**Calculated densities of states near the Fermi level of crystals of three elements**

The entries of the following table give the densities of states near the Fermi level of 6 crystals of three elements, as computed with WC+SOC in FLEUR. The geometries were taken from an earlier relaxation with PBEsol. Of the quantities in the table, the mean atomic mass is the one that follows from the formula rather than from a calculation.

```
crystal            DOS within 0.2 eV of the Fermi level (states/eV per atom)  mean atomic mass (u)
Co2NiSi6 (Immm)                                                        0.234                    38
YFe2Si2 (I4/mmm)                                                       0.883                    51
ZrFe2Si2 (I4/mmm)                                                      0.746                    52
GaIn3P4 (Pmmm)                                                         0.360                    67
LuFe2Si2 (I4/mmm)                                                      0.902                    69
ZrWN (P4/nmm)                                                          0.910                    96
```

Of the crystals listed, ZrWN has the highest density of states near the Fermi level (0.910 states/eV per atom), while the lowest density of states near the Fermi level belongs to Co2NiSi6 (0.234 states/eV per atom). On the whole, the mean atomic mass follows the density of states near the Fermi level, with crystals of higher density of states near the Fermi level mostly showing a higher mean atomic mass. Comparing YFe2Si2 with GaIn3P4 shows a departure from the tendency: YFe2Si2 has the higher density of states near the Fermi level (0.883 states/eV per atom versus 0.360 states/eV per atom) but the lower mean atomic mass (51 u versus 67 u). Taking the 3 crystals that contain iron as one group, their mean density of states near the Fermi level comes to 0.844 states/eV per atom, against 0.501 states/eV per atom for all other crystals in the table.